# Ionisation energy and minimum direct gap for a set of films that contain cadmium

The ionisation energy and minimum direct gap given here for 15 films that contain cadmium are calculated values (PBE+D3, CP2K). The calculations used crystal structures that had been relaxed with PBEsol.

| crystal | crystal structure | film | ionisation energy (eV) | minimum direct gap (eV) |
|---|---|---|---|---|
| Cd2TeSe(11-20) | R3m | 4.5 Å | 5.53 | 2.0 |
| Cd2Ge2As3N(110) | – | 8 Å, N at the surface | 4.81 | 0.7 |
| Cd2Ge2As3P(110) | – | 8 Å, P at the surface | 5.03 | 0.9 |
| Zn2Cd2TeSe3(010) | Cm | 6.3 Å | 5.59 | 1.9 |
| CdO(11-20) | wurtzite | 3.6 Å | 6.01 | 1.4 |
| AlInCdO4(11-20) | R3m | 5.0 Å | 5.69 | 1.1 |
| Zn3Cd2Te2S3(11-20) | R3m | 8.2 Å | 5.37 | 1.6 |
| CdAs(010) | Pbca | 7.8 Å | 4.46 | 0.8 |
| CdGeAs2(110) | – | 8 Å, As at the surface | 4.81 | 0.8 |
| CdSO4(100) | Pmn2_1 | 13.0 Å | 7.67 | 3.4 |
| CdSnO3(0001) | R-3 | 5.0 Å | 6.25 | 2.1 |
| Cd2Ge2BiAs3(110) | – | 8 Å, Bi at the surface | 4.29 | 0.7 |
| Cd2As2O7(110) | C2/m | 10.9 Å | 7.30 | 2.2 |
| Cd2SnO4(010) | Pbam | 5.0 Å | 5.67 | 0.9 |
| CdHgTeSe(11-20) | R3m | 6.7 Å | 5.13 | 1.1 |

A mean minimum direct gap of 0.8 eV is found for the 4 crystals that contain germanium, and one of 1.7 eV for the rest. The ionisation energy tends to increase with the minimum direct gap: crystals whose minimum direct gap is larger mostly have a higher ionisation energy. Cd2TeSe(11-20) and CdO(11-20) do not follow this trend. Cd2TeSe(11-20) has the larger minimum direct gap (2.0 eV against 1.4 eV), but its ionisation energy is lower (5.53 eV against 6.01 eV). The same deviation occurs for Zn3Cd2Te2S3(11-20) relative to Cd2SnO4(010). The larger minimum direct gap belongs to Zn3Cd2Te2S3(11-20) (1.6 eV vs. 0.9 eV), but its ionisation energy is lower (5.37 eV vs. 5.67 eV).